Crystals of space group R-3m, computed minimum optical phonon frequency, density, maximum zone-centre phonon frequency without LO shift and isotopically pure lattice thermal conductivity at 300 K

This entry records calculated minimum optical phonon frequency, density, maximum zone-centre phonon frequency without LO shift and isotopically pure lattice thermal conductivity at 300 K for 6 crystals of space group R-3m. All values were obtained with PBEsol as implemented in GPAW.

```
crystal  min. optical phonon at Γ (cm⁻¹)  density (g/cm³)  max. phonon at Γ, no LO shift (cm⁻¹)  lattice thermal conductivity at 300 K, single isotopes (W/(m K))
TlBiS2                             43.81             7.61                                235.60                                                               1.3
NaInSe2                            94.20             5.18                                201.21                                                               1.9
Ca2PCl                             95.76             2.47                                276.25                                                               2.4
NaInS2                            123.06             4.06                                285.01                                                               2.7
LiScS2                            199.43             2.78                                366.36                                                               5.9
B6P                               323.49             2.63                               1059.21                                                             224.9
```

The isotopically pure lattice thermal conductivity at 300 K ranges from 1.3 W/(m K) for TlBiS2 to 224.9 W/(m K) for B6P. If the crystals are arranged by isotopically pure lattice thermal conductivity at 300 K, they are at the same time arranged by minimum optical phonon frequency, with no exceptions.